This section collects change in volume per atom, maximum gap near the Fermi level and distance to the site's neighbours for 12 point defects in crystals that contain hafnium. The values are results of r2SCAN calculations carried out with the unnamed code.

| crystal | crystal structure | defect | change in volume (%) | max. gap near the Fermi level (eV) | mean distance to neighbours (Å) |
|---|---|---|---|---|---|
| Hf3N4 | I-43d | Pt-doped, cell of 28 atoms | 3.7 | 0.85 | 2.35 |
| Zr3Hf3N4O6 | Cm | 16.7% V | -1.7 | 0.92 | 2.06 |
| HfNb3O6 | R-3 | Zr-doped, cell of 40 atoms | 0.2 | 1.26 | 2.11 |
| BaHfN2 | P4/nmm | Ti-doped, cell of 32 atoms | -1.3 | 1.53 | 2.06 |
| HfSi2N4 | Cc | 4.17% O | 0.3 | 2.16 | 1.73 |
| HfO2 | Pbca | P-doped, cell of 48 atoms | 3.0 | 2.22 | 2.47 |
| ThHf2O6 | P-31m | 5.56% N | 0.7 | 2.91 | 2.25 |
| CaHf2PbO6 | Imm2 | La-doped, cell of 40 atoms | 1.1 | 3.80 | 2.48 |
| Ba2ZrHfO6 | P4/mmm | 4.17% F | 0.5 | 3.93 | 2.23 |
| Zr3HfO8 | I-42m | Ta-doped, cell of 48 atoms | -0.3 | 4.02 | 2.00 |
| ZrHfO4 | P-4m2 | 25% Y | 2.3 | 4.69 | 2.29 |
| ZrHf3O8 | P-42m | In-doped, cell of 48 atoms | 0.7 | 4.89 | 2.10 |

- Of all entries, Zr3Hf3N4O6 with 16.7% V shows the smallest change in volume per atom, -1.7 %, and Pt-doped Hf3N4 the largest, 3.7 %.
- There is a general tendency for the distance to the site's neighbours to be larger in crystals whose change in volume per atom is larger.
- Not every pair follows the rule. For HfSi2N4 with 4.17% O the change in volume per atom is 0.3 % and for Zr3Hf3N4O6 with 16.7% V it is -1.7 %, yet the distance to the site's neighbours of HfSi2N4 with 4.17% O (1.73 Å) is smaller than that of Zr3Hf3N4O6 with 16.7% V (2.06 Å).